### Crystals of space group P-6m2: density and formation energy

The 8 crystals of space group P-6m2 in this table are compared by density and formation energy. The calculations used SevenNet-0 and were run in SevenNet. The mean atomic mass is not a calculated result. It follows directly from the chemical formula.

| crystal | mean atomic mass (u) | density (g/cm³) | formation energy (eV/atom) |
|---|---|---|---|
| Ir3Ru7 | 128 | 15.036 | 0.0307 |
| Co3Ag5Ru2 | 92 | 10.044 | 0.1737 |
| Pd8SiGe3 | 91 | 10.038 | -0.4845 |
| TiW2N3 | 76 | 12.322 | -0.7129 |
| V6GePb | 73 | 8.101 | 0.0574 |
| LiYGa4 | 62 | 5.508 | -0.4893 |
| GaAg2BC2 | 53 | 7.429 | 0.9011 |
| Al5CuRu | 43 | 4.710 | -0.1972 |

Here the formation energy and the density do not vary together in any recognizable way. GaAg2BC2 has the highest formation energy in the table (0.9011 eV/atom). The lowest formation energy is found for TiW2N3 (-0.7129 eV/atom). With formation energies of -0.4845 eV/atom and -0.4893 eV/atom, Pd8SiGe3 and LiYGa4 are almost equal in formation energy. Their densities, 10.038 g/cm³ and 5.508 g/cm³, are not.